For 8 crystals with the Heusler structure we calculated the formation energy, lattice parameter a, density of states near the Fermi level and Fermi velocity with LDA, using GPAW, and the results are collected in the following table.

```
crystal  formation energy (eV/atom)  a (Å)  DOS within 0.2 eV of the Fermi level (states/eV per atom)  mean Fermi velocity (×10⁵ m/s)
AlGaNi2                       −0.57  5.681                                                        0.4                             7.5
LiCu2Ge                       −0.21  5.746                                                        0.2                            11.1
LiAlCu2                       −0.23  5.753                                                        0.3                            11.2
Al2NiPt                       −0.83  5.896                                                        0.4                             8.2
Al2NiAg                       −0.31  5.977                                                        0.2                            10.7
CuAg2Sn                        0.10  6.396                                                        0.2                            12.0
Ag2PdSn                       −0.10  6.449                                                        0.3                             9.5
HfPt2Sn                       −0.76  6.520                                                        0.5                             6.4
```

Of the crystals in the table, CuAg2Sn has the highest formation energy, at 0.10 eV/atom, and Al2NiPt has the lowest formation energy, at −0.83 eV/atom. Crystals with a higher Fermi velocity mostly have a higher formation energy as well. LiAlCu2 and Ag2PdSn go against this. Although LiAlCu2 has the higher Fermi velocity of the two, 11.2 ×10⁵ m/s against 9.5 ×10⁵ m/s, its formation energy is lower, −0.23 eV/atom against −0.10 eV/atom. If we split the table, the 3 crystals that contain silver come to a mean formation energy of −0.10 eV/atom, compared with −0.52 eV/atom for the others.